Table of effective electron mass, mean nearest-neighbour distance and band gap for crystals that contain oxygen

The table below lists the effective electron mass, mean nearest-neighbour distance and band gap of 7 crystals that contain oxygen, calculated with PBE in the unnamed code. The mean atomic mass is not a calculated result but follows directly from the chemical formula.

```json
[
  {"crystal": "BaSrO2", "structure": "R-3m", "electron mass (mₑ)": 0.529, "mean nearest-neighbour distance (Å)": 2.667, "mean atomic mass (u)": 64.24, "band gap (eV)": 2.7},
  {"crystal": "BaCaZr2O6", "structure": "P4/mmm", "electron mass (mₑ)": 0.519, "mean nearest-neighbour distance (Å)": 2.249, "mean atomic mass (u)": 45.59, "band gap (eV)": 3.2},
  {"crystal": "Sr3ZrSn2O9", "structure": "P-3m1", "electron mass (mₑ)": 0.326, "mean nearest-neighbour distance (Å)": 2.223, "mean atomic mass (u)": 49.03, "band gap (eV)": 2.8},
  {"crystal": "NaTaO3", "structure": "R3c", "electron mass (mₑ)": 0.563, "mean nearest-neighbour distance (Å)": 2.047, "mean atomic mass (u)": 50.39, "band gap (eV)": 2.9},
  {"crystal": "ZrTiO4", "structure": "P2_1", "electron mass (mₑ)": 3.839, "mean nearest-neighbour distance (Å)": 1.989, "mean atomic mass (u)": 33.85, "band gap (eV)": 2.6},
  {"crystal": "HfWO5", "structure": "Pmm2", "electron mass (mₑ)": 0.659, "mean nearest-neighbour distance (Å)": 1.890, "mean atomic mass (u)": 63.19, "band gap (eV)": 1.1},
  {"crystal": "ZnSiO3", "structure": "Cm", "electron mass (mₑ)": 0.323, "mean nearest-neighbour distance (Å)": 1.751, "mean atomic mass (u)": 28.29, "band gap (eV)": 0.8}
]
```

Crystals with a larger mean nearest-neighbour distance generally have a larger band gap as well. Compared with NaTaO3, BaSrO2 has a larger mean nearest-neighbour distance (2.667 Å versus 2.047 Å) but a smaller band gap (2.7 eV versus 2.9 eV), contrary to the general pattern.